## Table of substitution energy, change in volume per atom and distance to the site's neighbours for silicon-doped crystals

This table holds calculated substitution energy, change in volume per atom and distance to the site's neighbours for 8 silicon-doped crystals. The method is PET-MAD-S 1.6, the program UPET.

\begin{tabular}{lrrrrr}
\hline
crystal & crystal structure & defect & substitution energy (eV) & change in volume (\%) & mean distance to neighbours (Å) \\
\hline
Sb & R-3m & Si-doped, cell of 32 atoms & 0.8 & -1.312 & 2.69 \\
Al3Ga4As7 & Cm & Si-doped, cell of 28 atoms & 1.2 & -0.409 & 2.40 \\
AlIn5Sb4As2 & P3m1 & Si-doped, cell of 48 atoms & 0.9 & -1.064 & 2.57 \\
Y2Pt2BiSb & R3m & Si-doped, cell of 24 atoms & 0.9 & -1.218 & 2.69 \\
GaP & zinc blende & Si-doped, cell of 32 atoms & 1.6 & 0.740 & 2.35 \\
SrAg4SbAs & R3m & Si-doped, cell of 28 atoms & 1.0 & -0.368 & 2.63 \\
AlNi & CsCl type & Si-doped, cell of 32 atoms & 0.5 & -0.489 & 2.42 \\
V2AlC & P6\_3/mmc & Si-doped, cell of 32 atoms & 0.0 & -0.737 & 2.78 \\
\hline
\end{tabular}

A higher substitution energy tends to go with a smaller distance to the site's neighbours. Compare Si-doped Y2Pt2BiSb with Si-doped AlNi: substitution energy 0.9 eV against 0.5 eV, distance to the site's neighbours 2.69 Å against 2.42 Å. The substitution energy of Si-doped Y2Pt2BiSb is higher, and still its distance to the site's neighbours is larger. All defects are neutral. Their energies assume that atoms are exchanged with the pure elements.